We calculated the density, formation energy and mean nearest-neighbour distance of 9 crystals of space group F-43m with LDA, using VASP 6.6.1. The results are collected in the table. We did not compute the mean atomic mass. It was obtained from the chemical formula.

| crystal | density (g/cm³) | formation energy (eV/atom) | mean atomic mass (u) | mean nearest-neighbour distance (Å) |
|---|---|---|---|---|
| YInAu4 | 14.3 | -0.48 | 165.27 | 2.8893 |
| NiAg2Sn | 10.4 | 0.02 | 98.29 | 2.7289 |
| KTlTeCl6 | 4.2 | -1.19 | 64.86 | 2.7247 |
| LiGaInPt | 10.4 | -0.58 | 96.64 | 2.7159 |
| InNi2Au | 12.7 | 0.00 | 107.29 | 2.6335 |
| GaAlSb2 | 5.0 | -0.13 | 85.06 | 2.6333 |
| YInCu4 | 8.7 | -0.31 | 76.32 | 2.6305 |
| TaMnAlRu | 11.2 | -0.45 | 90.98 | 2.5963 |
| CsKCrF6 | 3.9 | -2.91 | 37.55 | 2.0672 |

As a tendency, a higher density went with a higher mean atomic mass in this table. TaMnAlRu and NiAg2Sn went against the tendency. The density was higher for TaMnAlRu (11.2 g/cm³) than for NiAg2Sn (10.4 g/cm³), while the mean atomic mass of TaMnAlRu (90.98 u) was lower than that of NiAg2Sn (98.29 u). The volume per atom of NiAg2Sn was 15.6 Å³, against 13.5 Å³ for TaMnAlRu. This extra room outweighed the heavier atoms and made NiAg2Sn the less dense crystal. Of the crystals in the table, YInAu4 had the highest density (14.3 g/cm³) and CsKCrF6 the lowest density (3.9 g/cm³).